Calculations with PBE+D3(BJ) in VASP gave Fermi velocity and formation energy for 10 crystals that contain mercury, as tabulated below.

| crystal | structure | mean Fermi velocity (×10⁵ m/s) | formation energy (eV/atom) |
|---|---|---|---|
| HgBiO2 | R-3m | 3.3 | −0.648 |
| GaHgO2 | P4mm | 4.2 | −0.616 |
| CdHgBiF | P-6m2 | 6.1 | −0.458 |
| CuHgO2 | P3m1 | 1.8 | −0.221 |
| HgS | rock salt | 5.5 | −0.099 |
| Hg2BiBr | R3m | 3.5 | −0.095 |
| HgS | NiAs type | 4.2 | −0.009 |
| HgSiSb2 | R3m | 9.3 | 0.302 |
| HgSiSeC | R3m | 3.5 | 0.688 |
| HgSnN2 | P-6m2 | 3.3 | 1.095 |

The highest formation energy in the table belongs to HgSnN2 at 1.095 eV/atom, the lowest to HgBiO2 at −0.648 eV/atom. Across these crystals, formation energy and Fermi velocity vary without a clear connection. Averaged over the 3 crystals that contain oxygen, formation energy is −0.495 eV/atom. Over the other crystals it is 0.203 eV/atom.